# Results for films that contain tellurium: electron affinity, minimum direct gap and ionisation energy

The table lists electron affinity, minimum direct gap and ionisation energy for 7 films that contain tellurium, calculated with PBE+D4 in VASP 6.6.1. All crystal structures had been relaxed with PBEsol before these calculations.

```
crystal             crystal structure                     film  electron affinity (eV)  minimum direct gap (eV)  ionisation energy (eV)
MgZn2Te3(100)                       –  11 Å, Te at the surface                    3.33                      2.0                     5.3
BiSb3Te5Se(010)                    Cm                    4.3 Å                    3.53                      1.2                     4.8
BaAl2Te4(100)                    I422                   12.7 Å                    3.56                      1.8                     5.4
Mg5Zn10Te9Se6(100)                  –  11 Å, Se at the surface                    3.81                      1.6                     5.4
Bi2TeO2(101)                   I4/mmm                    3.8 Å                    3.58                      1.4                     4.5
Hg2TeSe(010)                   Pmc2_1                    7.7 Å                    4.43                      0.4                     4.9
MgCdTe2(11-20)                    R3m                    4.6 Å                    3.20                      2.4                     5.6
```

Broadly, a crystal with a larger electron affinity has a smaller minimum direct gap. This does not hold for Mg5Zn10Te9Se6(100) and BiSb3Te5Se(010). Although Mg5Zn10Te9Se6(100) has the larger electron affinity (3.81 eV against 3.53 eV), its minimum direct gap of 1.6 eV is larger than the 1.2 eV of BiSb3Te5Se(010).